For 8 nitrogen-doped crystals, the maximum gap near the Fermi level and maximum atomic spin moment were calculated with HSE06, using VASP 6.6.1, and are collected in the following table. Structural relaxation had been carried out beforehand with PBE.

| crystal | crystal structure | defect | max. gap near the Fermi level (eV) | max. spin moment of an atom (μB) |
|---|---|---|---|---|
| MgZnO2 | P3m1 | N-doped, cell of 32 atoms | 2.14 | 0.564 |
| MgZn2CdO4 | P3m1 | N-doped, cell of 32 atoms | 1.07 | 0.461 |
| Na2TaNbO6 | R3 | N-doped, cell of 30 atoms | 1.68 | 0.584 |
| Si4PbC5 | R3m | N-doped, cell of 30 atoms | 0.63 | 0.144 |
| Sr2CaO3 | P-3m1 | N-doped, −2.4% biaxial strain in the (0001) plane, cell of 24 atoms | 2.82 | 0.601 |
| Ba2ZnMoO6 | Fm-3m | N-doped, cell of 40 atoms | 2.00 | 0.504 |
| MgZn3O4 | P3m1 | N-doped, cell of 32 atoms | 1.53 | 0.455 |
| MgSeO | R3 | N-doped, cell of 24 atoms | 1.57 | 0.246 |

The largest maximum atomic spin moment in the table is found for N-doped Sr2CaO3 (0.601 μB), and the smallest for N-doped Si4PbC5 (0.144 μB). Where the maximum atomic spin moment is larger, the maximum gap near the Fermi level is mostly larger too. An exception is seen with N-doped MgZn2CdO4 and N-doped MgSeO: N-doped MgZn2CdO4 has the larger maximum atomic spin moment (0.461 μB against 0.246 μB), yet its maximum gap near the Fermi level (1.07 eV) is smaller than that of N-doped MgSeO (1.57 eV).